## Computed mean nearest-neighbour distance, density and formation energy for crystals of space group R-3m

Here are 11 crystals of space group R-3m, each with its mean nearest-neighbour distance, density and formation energy. The numbers come from calculations with MS-PBEl, run in VASP 6.6.1.

```
crystal  mean nearest-neighbour distance (Å)  density (g/cm³)  formation energy (eV/atom)
TaW2B6                                  1.95           12.682                       -0.23
Ta2WB6                                  1.96           12.469                       -0.41
Hf2GaC                                  2.42           11.363                       -0.79
Nb2GaC                                  2.34            7.629                       -0.50
CoNiO2                                  1.85            6.455                       -0.95
V2GaC                                   2.19            6.385                       -0.47
CoNiSe2                                 2.30            6.282                       -0.02
Ti2GaC                                  2.29            5.394                       -0.78
ScInS2                                  2.76            3.994                       -1.30
NaScS2                                  2.68            2.655                       -1.82
KScS2                                   2.78            2.579                       -1.82
```

Look down the table, and a pattern appears. A higher density generally goes with a smaller mean nearest-neighbour distance. Hf2GaC and V2GaC go against this tendency. Hf2GaC has the higher density, 11.363 g/cm³ against 6.385 g/cm³. Yet its mean nearest-neighbour distance is larger, 2.42 Å against 2.19 Å.

Ta2WB6 and CoNiO2 likewise do not fit. The density of Ta2WB6 (12.469 g/cm³) is higher than that of CoNiO2 (6.455 g/cm³). The mean nearest-neighbour distance of Ta2WB6 (1.96 Å) is nevertheless larger than that of CoNiO2 (1.85 Å). Of all the crystals here, KScS2 has the largest mean nearest-neighbour distance, at 2.78 Å. CoNiO2 has the smallest, at 1.85 Å.